Survey of c-axis Drude plasma energy, transverse speed of sound, band gap and c-axis product of resistivity and mean free path in crystals that contain indium

This table brings together the c-axis Drude plasma energy, transverse speed of sound, band gap and c-axis product of resistivity and mean free path of 6 crystals that contain indium. The numbers come from calculations with PBEsol in VASP 6.6.1.

```
crystal,structure,c-axis Drude plasma energy (eV),transverse speed of sound (km/s),band gap (eV),c-axis product of resistivity and mean free path (×10⁻¹⁶ Ω m²)
InAu2Pd,I-4m2,8.4,1.35,0.00,7.75
In2Pd,P4/mmm,7.4,1.59,0.00,9.60
InAuPd2,P-3m1,5.8,1.58,0.00,14.23
InNi2Cu,P4/mmm,5.5,2.71,0.00,10.73
InNi2Au,P4/mmm,4.2,2.30,0.00,16.78
Ga2InAsN2,P3m1,1.3,2.74,0.00,144.78
```

On the whole, the c-axis Drude plasma energy and the transverse speed of sound run against each other: where the c-axis Drude plasma energy is higher, the transverse speed of sound tends to be lower. Compare In2Pd with InAuPd2: the c-axis Drude plasma energy is higher for In2Pd (7.4 eV against 5.8 eV), while the transverse speed of sound is higher (1.59 km/s against 1.58 km/s).

Splitting the table helps here: crystals that contain palladium (3 of them) average 1.51 km/s in transverse speed of sound, the remaining ones 2.58 km/s. Ga2InAsN2 stands out with the highest transverse speed of sound in the table (2.74 km/s), and InAu2Pd has the lowest transverse speed of sound (1.35 km/s).